This table holds the elastic constant C12, Debye temperature and lattice parameter a of 6 crystals of space group F-43m that contain oxygen. All values were computed in SIESTA 5.4.2 at the AM05 level.

| crystal | C12 (GPa) | elastic Debye temperature (K) | a (Å) |
|---|---|---|---|
| CsLiWO4 | 36 | 175.8 | 8.445 |
| SiCO4 | 147 | 748.4 | 6.887 |
| SiGeO4 | 110 | 494.4 | 7.746 |
| CsLiMoO4 | 34 | 197.4 | 8.435 |
| CsLiCrO4 | 33 | 193.1 | 8.131 |
| TiSiO4 | 104 | 453.9 | 7.921 |

Of the crystals in the table, SiCO4 has the highest Debye temperature, 748.4 K, and CsLiWO4 the lowest, 175.8 K. On the whole, the lattice parameter a falls as the Debye temperature rises: where the Debye temperature is higher, the lattice parameter a tends to be smaller.

Compare CsLiMoO4 and CsLiCrO4: the Debye temperature is 197.4 K for CsLiMoO4 and 193.1 K for CsLiCrO4, while the lattice parameter a is 8.435 Å and 8.131 Å. So here the higher Debye temperature goes with the larger lattice parameter a. The series CsLiCrO4 193.1 K, CsLiMoO4 197.4 K, CsLiWO4 175.8 K differs in one element only, taken from successive rows of one group. The Debye temperature shows no steady trend. The mean Debye temperature is 565.6 K for the 3 crystals that contain silicon and 188.8 K for those that do not.